Calculated maximum shift of a host atom, defect formation energy and outward shift of the neighbours of sulfur vacancies

The table lists the maximum shift of a host atom, defect formation energy and outward shift of the neighbours of 10 sulfur vacancies, calculated with SevenNet-l3i5 in SevenNet.

```
crystal    crystal structure                                                      defect  max. shift of a host atom (Å)  defect formation energy (eV)  mean outward shift of neighbours (Å)
AlInCdS4                   –  S vacancy (next to 3 Cd and 1 In), sheet, cell of 27 atoms                           0.95                          0.94                                -0.199
Mg2SnS3                 Immm                   S vacancy (site 1 of 2), cell of 29 atoms                           0.70                          2.14                                -0.061
LiAuS                   Fddd                                 S vacancy, cell of 23 atoms                           0.51                          2.05                                -0.004
MgZn2S3                 P3m1                  S vacancy (next to 4 Zn), cell of 23 atoms                           1.01                          3.95                                -0.213
VS2                        –                          S vacancy, sheet, cell of 35 atoms                           0.30                         -0.31                                 0.282
Pb2SeS                  R-3m                                 S vacancy, cell of 27 atoms                           0.12                          1.73                                 0.073
MgZnCd2S4                 Pm         S vacancy (next to 3 Cd and 1 Mg), cell of 31 atoms                           1.16                          2.35                                -0.157
WSeS                       –                          S vacancy, sheet, cell of 35 atoms                           0.09                          2.59                                 0.058
Nb4VS8              P6_3/mmc                   S vacancy (4-fold site), cell of 25 atoms                           0.22                          2.96                                 0.100
Zn5CdS6                 P3m1                   S vacancy (site 3 of 6), cell of 35 atoms                           0.75                          3.40                                -0.068
```

Among the crystals listed, the S vacancy in VS2 has the largest outward shift of the neighbours (0.282 Å) and the S vacancy in MgZn2S3 the smallest (-0.213 Å). A larger outward shift of the neighbours is, for the most part, accompanied by a smaller maximum shift of a host atom. The tendency does not hold for the S vacancy in VS2 and the S vacancy in WSeS. Although the S vacancy in VS2 has a larger outward shift of the neighbours (0.282 Å, against 0.058 Å for the S vacancy in WSeS), its maximum shift of a host atom of 0.30 Å is larger than the 0.09 Å of the S vacancy in WSeS. The 3 crystals that contain zinc have a mean outward shift of the neighbours of -0.146 Å, compared with 0.036 Å for the rest.

Each defect is taken to be neutral, and the reference for exchanged atoms is the pure elements.